For each of 10 films with (001) faces that contain nickel, the table shows the mean nearest-neighbour distance and density of states near the Fermi level. These are calculated values (PBEsol, SIESTA).

```
crystal          crystal structure                     film  mean nearest-neighbour distance (Å)  DOS within 0.2 eV of the Fermi level (states/eV per atom)
Ni3Sb4(001)                   C2/m                    5.2 Å                                 2.57                                                        0.5
NiAs2(001)                    Pnnm                    5.4 Å                                 2.27                                                        0.6
CoNiAs2(001)                  Pnnm                   12.7 Å                                 2.33                                                        0.6
TiTaNi2Si4(001)                  –  10 Å, Ta at the surface                                 2.35                                                        0.6
VNiAg(001)                       –   8 Å, Ag at the surface                                 2.45                                                        0.9
Zr2NiPt(001)                     –   8 Å, Ni at the surface                                 2.59                                                        1.0
VNiPt(001)                    C2/c                    8.5 Å                                 2.50                                                        1.1
Co4Ni(001)                    C2/m                   10.5 Å                                 2.40                                                        1.3
VNi2(001)                     Immm                    7.5 Å                                 2.46                                                        1.4
Ni(001)                        fcc                   12.1 Å                                 2.42                                                        1.7
```

The mean nearest-neighbour distance does not follow the density of states near the Fermi level in any clear way. The mean nearest-neighbour distance is largest for Zr2NiPt(001) (2.59 Å) and smallest for NiAs2(001) (2.27 Å).